**Crystals that contain phosphorus: elastic constant C33, mean nearest-neighbour distance, longitudinal speed of sound and Debye temperature**

Values of elastic constant C33, mean nearest-neighbour distance, longitudinal speed of sound and Debye temperature for 16 crystals that contain phosphorus. They were calculated in MACE 0.3.16 with MACE-MPA-0.

| crystal | C33 (GPa) | mean nearest-neighbour distance (Å) | longitudinal speed of sound (km/s) | elastic Debye temperature (K) |
|---|---|---|---|---|
| In3AsP2 (P3m1) | 110.77 | 2.60 | 4.486 | 254 |
| SrLi2MgAsPO8 (P3) | 148.81 | 1.79 | 6.341 | 518 |
| Ga6Sb2P3N (P3m1) | 128.69 | 2.34 | 4.281 | 241 |
| Ga3As2P (I-4m2) | 100.22 | 2.44 | 5.075 | 333 |
| MgZr2P3Cl (P4/mmm) | 228.88 | 2.59 | 6.529 | 459 |
| Li4HgP2 (R-3m) | 80.19 | 2.51 | 4.120 | 284 |
| Hf5P4C (R-3m) | 190.42 | 2.51 | 4.910 | 366 |
| Al3B2As3P2 (R3m) | 159.09 | 2.21 | 6.108 | 408 |
| Al3PN2 (P3m1) | 302.59 | 1.97 | 8.928 | 667 |
| Al3CuP2Te2 (P-4m2) | 93.71 | 2.47 | 5.123 | 306 |
| BPO4 (I-4) | 148.17 | 1.48 | 7.207 | 701 |
| In3SbP2 (I-4m2) | 74.71 | 2.65 | 4.168 | 230 |
| AlB2PN2 (I-4m2) | 236.76 | 1.75 | 9.306 | 837 |
| In2SbP (P-4m2) | 62.51 | 2.68 | 3.828 | 205 |
| In7Sb3P4 (R3m) | 84.24 | 2.65 | 3.890 | 209 |
| Al4Sb2AsP (R3m) | 120.90 | 2.51 | 5.278 | 313 |

Elastic constant C33 ranges from 62.51 GPa for In2SbP to 302.59 GPa for Al3PN2. The Debye temperature follows the elastic constant C33 in most cases. A higher elastic constant C33 tends to mean a higher Debye temperature. An example that breaks the trend is Ga6Sb2P3N, whose elastic constant C33 of 128.69 GPa is higher than the 100.22 GPa of Ga3As2P, but whose Debye temperature of 241 K is lower than the 333 K of Ga3As2P. MgZr2P3Cl and BPO4 do not follow the trend either. The elastic constant C33 of MgZr2P3Cl (228.88 GPa) is higher than that of BPO4 (148.17 GPa), but the Debye temperature of MgZr2P3Cl (459 K) is lower than the Debye temperature of BPO4 (701 K). The 3 crystals that contain nitrogen have a mean elastic constant C33 of 222.68 GPa. The others have a mean elastic constant C33 of 123.28 GPa.